Calculated mean nearest-neighbour distance and surface energy of films that contain cobalt

For 16 films that contain cobalt, the table gives mean nearest-neighbour distance and surface energy. The values come from MEAM calculations run in LAMMPS 22 Jul 2025.

```
crystal,crystal structure,film,mean nearest-neighbour distance (Å),surface energy (J/m²)
Co2Pd(110),I4/mmm,3.7 Å,2.379,2.0
MnCoNi2(110),F-43m,7.9 Å,2.392,1.6
VCo3(100),I4/mmm,5.2 Å,2.394,2.4
MnCo3(110),P4/mmm,7.9 Å,2.429,1.8
FeCo(11-20),WC type,8.7 Å,2.432,2.3
Fe2CoNi(110),P4/mmm,8.2 Å,2.435,2.0
Co6Pd(100),C2/m,7.8 Å,2.447,2.3
Fe3CoNi2(010),C2/m,5.4 Å,2.451,2.1
CoNi4(100),C2/m,7.1 Å,2.455,2.0
CoNi6(100),C2/m,14.9 Å,2.460,1.9
CoCu4(100),C2/m,3.7 Å,2.487,1.5
TiCo(110),CsCl type,8.4 Å,2.500,2.7
Co4Pd3(100),C2/m,10.4 Å,2.549,2.2
CoPd(11-20),R-3m,6.6 Å,2.563,2.0
CoPt(11-20),WC type,9.4 Å,2.583,2.3
Al6Co(001),Immm,9.8 Å,2.655,1.0
```

Surface energy does not follow mean nearest-neighbour distance in any clear way here. Mean nearest-neighbour distance ranges from 2.379 Å for Co2Pd(110) up to 2.655 Å for Al6Co(001).